**Computed densities of states near the Fermi level for crystals of four elements**

The following table holds densities of states near the Fermi level of 9 crystals of four elements, as computed with PBE in Quantum ESPRESSO. We take structures that were relaxed beforehand with PBEsol, not with the method of these calculations. Mean atomic mass needs no calculation. The formula fixes it.

| crystal | structure | DOS within 0.2 eV of the Fermi level (states/eV per atom) | mean atomic mass (u) |
|---|---|---|---|
| BaAu2AsP | I4mm | 0.23 | 127.43 |
| Hf2NbW2N5 | Cm | 0.30 | 88.76 |
| AlAuSeS | Pmn2_1 | 0.19 | 83.75 |
| BaCdSnH2 | P3m1 | 0.04 | 74.09 |
| BaSrTa2O6 | Fm-3m | 0.23 | 68.28 |
| Sr2NbBiO6 | P4/mmm | 0.13 | 57.31 |
| Li2AlCuAs2 | R3m | 0.06 | 42.38 |
| Ti2VMo2N5 | R3m | 0.53 | 40.86 |
| Li2NiCuO4 | I-4m2 | 0.32 | 25.01 |

The density of states near the Fermi level spans from 0.04 states/eV per atom for BaCdSnH2 to 0.53 states/eV per atom for Ti2VMo2N5. The mean atomic mass does not follow the density of states near the Fermi level in any clear way here.